# Values of Fermi velocity and density of states near the Fermi level for crystals of space group P3m1

The following 13 crystals of space group P3m1 are shown with Fermi velocity and density of states near the Fermi level. The calculations used LDA and were run in SIESTA 5.4.2. The structures were relaxed with PBEsol before these calculations. The mean atomic mass needs no calculation. The formula alone fixes it.

<table>
<tr><th>crystal</th><th>mean Fermi velocity (×10⁵ m/s)</th><th>mean atomic mass (u)</th><th>DOS within 0.2 eV of the Fermi level (states/eV per atom)</th></tr>
<tr><td>GaSbPN</td><td>11.7</td><td>59.12</td><td>0.3</td></tr>
<tr><td>TiWN</td><td>5.5</td><td>81.90</td><td>0.4</td></tr>
<tr><td>CoAg</td><td>4.4</td><td>83.40</td><td>0.6</td></tr>
<tr><td>HfWCN</td><td>3.7</td><td>97.09</td><td>0.4</td></tr>
<tr><td>HfMoCN</td><td>3.6</td><td>75.11</td><td>0.4</td></tr>
<tr><td>CrWCN</td><td>3.6</td><td>65.46</td><td>0.5</td></tr>
<tr><td>FeCo2Ni</td><td>2.8</td><td>58.10</td><td>1.0</td></tr>
<tr><td>VWCN</td><td>2.8</td><td>65.20</td><td>0.2</td></tr>
<tr><td>CrCoTeSe</td><td>2.4</td><td>79.38</td><td>1.0</td></tr>
<tr><td>Co2NiIr</td><td>2.3</td><td>92.19</td><td>1.4</td></tr>
<tr><td>FeNiAsBr</td><td>1.8</td><td>67.34</td><td>1.2</td></tr>
<tr><td>FeNiSbBr</td><td>1.8</td><td>79.05</td><td>1.3</td></tr>
<tr><td>FeNiPBr</td><td>1.6</td><td>56.35</td><td>0.9</td></tr>
</table>

The Fermi velocity is highest for GaSbPN (11.7 ×10⁵ m/s) and lowest for FeNiPBr (1.6 ×10⁵ m/s). Most pairs of crystals follow one pattern. The one with the higher Fermi velocity has the lower density of states near the Fermi level. An exception is CoAg. It has a higher Fermi velocity than VWCN (4.4 ×10⁵ m/s and 2.8 ×10⁵ m/s), yet a higher density of states near the Fermi level (0.6 states/eV per atom and 0.2 states/eV per atom). Averaged over the 6 crystals that contain nitrogen, the Fermi velocity is 5.2 ×10⁵ m/s. For the others it is 2.4 ×10⁵ m/s.